We ran PBE calculations in Quantum ESPRESSO on 12 films with (001) faces and collected their surface energy and work function in the table below.

| crystal | crystal structure | film | surface energy (J/m²) | work function (eV) |
|---|---|---|---|---|
| NiB(001) | Cmcm | 10.4 Å | 2.500 | 5.2 |
| W2Mo(001) | Fmmm | 6.7 Å | 3.325 | 4.9 |
| RuGe(001) | P2_13 | 9.8 Å | 1.619 | 4.6 |
| Cu(001) | fcc | 7.3 Å | 1.489 | 4.5 |
| CoGe(001) | P2_13 | 7.0 Å | 1.294 | 4.5 |
| Fe2MoB4(001) | Immm | 18.9 Å | 2.351 | 4.5 |
| NbPdSi(001) | Pnma | 11.2 Å | 2.192 | 4.2 |
| W(001) | bcc | 14.3 Å | 4.028 | 4.2 |
| Sn(001) | I4_1/amd | 11.3 Å | 0.407 | 4.1 |
| PdBiSb(001) | P-1 | 19.0 Å | 0.337 | 3.9 |
| YO(001) | rock salt | 7.2 Å | 0.750 | 2.7 |
| YS(001) | rock salt | 8.3 Å | 0.524 | 2.4 |

Where the work function is larger, the surface energy is usually higher too. For RuGe(001) and W(001) the rule breaks down. The work function is 4.6 eV for RuGe(001) and 4.2 eV for W(001), while the surface energy is 1.619 J/m² for RuGe(001) and 4.028 J/m² for W(001), so the surface energy of RuGe(001) is lower. Of all the entries, W(001) has the highest surface energy, at 4.028 J/m², and PdBiSb(001) has the lowest, at 0.337 J/m².